The outward shift of the neighbours and maximum shift of a host atom given here for 8 germanium vacancies were obtained by calculation, with PBE as the method and GPAW 26.7.0 as the code.

\begin{tabular}{lrrrr}
\hline
crystal & crystal structure & defect & mean outward shift of neighbours (Å) & max. shift of a host atom (Å) \\
\hline
Si6Ge5C & P3m1 & Ge vacancy (site 1 of 5), cell of 35 atoms & -0.4 & 0.455 \\
SiGe2 & I-4m2 & Ge vacancy (next to 4 Si), cell of 29 atoms & -0.3 & 0.336 \\
SiGe5 & R3 & Ge vacancy (site 5 of 6), cell of 23 atoms & -0.3 & 0.583 \\
Si2Ge3Sn & Imm2 & Ge vacancy (next to 2 Ge and 2 Si), cell of 29 atoms & -0.3 & 0.469 \\
SiGe & Cm & Ge vacancy (next to 1 Ge and 3 Si), cell of 35 atoms & -0.2 & 0.279 \\
Si2Ge & C2/m & Ge vacancy, cell of 35 atoms & -0.2 & 0.180 \\
Ge2SnTe2Se & P3m1 & Ge vacancy (6-fold site), cell of 23 atoms & 0.0 & 0.497 \\
Si3Ge & Cm & Ge vacancy (site 2 of 2), cell of 31 atoms & 0.2 & 0.855 \\
\hline
\end{tabular}

Within this set of crystals, the outward shift of the neighbours does not depend on the maximum shift of a host atom in any evident manner. Looking at the maximum shift of a host atom column, the Ge vacancy in Si3Ge stands at the top with 0.855 Å, whereas the Ge vacancy in Si2Ge, at 0.180 Å, has the smallest maximum shift of a host atom of the table.